# Calculated density, volume per atom and band gap of crystals of two elements

Calculations with PBE+D3(BJ), carried out in the unnamed plane-wave code, give the density, volume per atom and band gap of the 18 crystals of two elements listed below. No calculation is needed for the mean atomic mass, which is given by the formula.

```
crystal,density (g/cm³),volume per atom (Å³),mean atomic mass (u),band gap (eV)
H4C5 (P2_1/c),1.3,9.44,7.12,3.0
SiO2 (P4_12_12),2.4,13.92,20.03,5.7
SiO2 (P6_3mc),3.5,9.56,20.03,6.2
SiO2 (Ibam),2.6,12.96,20.03,4.8
PN (CsCl type),4.0,9.23,22.49,0.0
AlCo (CsCl type),6.4,11.21,42.96,0.0
MoSi2 (I4/mmm),6.4,13.13,50.71,0.0
SrO (NiAs type),5.1,16.81,51.81,3.1
MoS2 (3R-MoS2 type),5.2,17.21,53.36,0.8
SiSe2 (Ibam),3.8,27.04,62.01,1.5
SnO (litharge),6.4,17.50,67.35,0.0
TaS2 (CdI2 type),7.3,18.51,81.69,0.0
WSe2 (P1),8.7,21.74,113.93,1.4
MoTe2 (P2_1/m),8.0,24.30,117.05,0.0
TaAs (I4_1md),12.5,17.04,127.94,0.0
CuAu (P4/mmm),15.1,14.33,130.26,0.0
Bi2Se3 (tetradymite),7.7,28.21,130.97,0.2
PbI2 (2H-MoS2 type),6.2,41.42,153.67,2.0
```

Taken on their own, the 5 crystals that contain oxygen give a mean band gap of 4.0 eV, against 0.7 eV for the rest. Where the band gap is larger, the density is mostly lower. WSe2 and PN run against this tendency: the band gap of WSe2 is larger (1.4 eV against 0.0 eV), yet its density is higher (8.7 g/cm³ against 4.0 g/cm³).